This brief covers 11 crystals of space group C2/m. The band gaps in the table come from my PBEsol calculations in CP2K. All calculations start from structures relaxed with r2SCAN. Unlike the other columns, the mean atomic mass follows from the formula alone. With PBEsol, band gaps are usually underestimated relative to measurement. A calculation like this cannot tell me whether all of these crystals can be made. Some of them are known only on paper.

| crystal | band gap (eV) | mean atomic mass (u) |
|---|---|---|
| Zr3HfS8 | 0.00 | 59.05 |
| Zr2HfCrN4 | 0.00 | 58.62 |
| TaNb2N3 | 0.00 | 68.13 |
| Zr2HfMoN4 | 0.00 | 64.11 |
| ZrHf3N4 | 0.00 | 85.34 |
| YCN | 0.61 | 38.31 |
| Na2Ag7P3 | 0.81 | 74.50 |
| Al2Ga2SnO8 | 2.84 | 33.85 |
| Al2Ga2GeO8 | 3.03 | 30.31 |
| Al2Ga2SiO8 | 3.51 | 26.88 |
| Sr2Nb2O7 | 4.09 | 43.00 |

Down the group, the band gap drops step by step: Al2Ga2SiO8 3.51 eV, Al2Ga2GeO8 3.03 eV, Al2Ga2SnO8 2.84 eV. I see a tendency for a larger band gap to go with a lower mean atomic mass. It is not without exceptions. I note an exception in Na2Ag7P3 and Zr2HfCrN4. The band gap is 0.81 eV for Na2Ag7P3 and 0.00 eV for Zr2HfCrN4, and the mean atomic mass is 74.50 u and 58.62 u, so the mean atomic mass of Na2Ag7P3 is higher.